### Defect formation energy and maximum shift of a host atom of point defects in crystals that contain phosphorus

The defect formation energy and maximum shift of a host atom of 8 point defects in crystals that contain phosphorus were calculated with PET-OMat-S+D3(BJ) in UPET 0.3.1, and the results are collected in the following table.

```
crystal	crystal structure	defect	defect formation energy (eV)	max. shift of a host atom (Å)
AlP	zinc blende	Al interstitial, cell of 33 atoms	3.3	0.12
AlGa3AsP3	R3m	P vacancy (site 2 of 3), cell of 31 atoms	3.2	0.33
Mg2ZnAsP	P3m1	P vacancy, cell of 29 atoms	2.5	0.33
In4AsP3	P-43m	In-on-As antisite, cell of 32 atoms	2.4	0.13
AlIn3P4	Pmm2	P vacancy (next to 4 In), cell of 31 atoms	2.0	0.28
InP	zinc blende	P vacancy, cell of 31 atoms	1.8	0.19
ZnGeP2	I-42d	P-on-Ge antisite, cell of 32 atoms	0.8	0.11
Al2Ga4P3N3	P3m1	P-on-N antisite (site 1 of 3), cell of 36 atoms	0.5	0.35
```

A comparison of the defect formation energy and maximum shift of a host atom columns reveals no consistent trend. Separating the 3 crystals that contain arsenic from the others gives mean defect formation energies of 2.7 eV and 1.7 eV, respectively.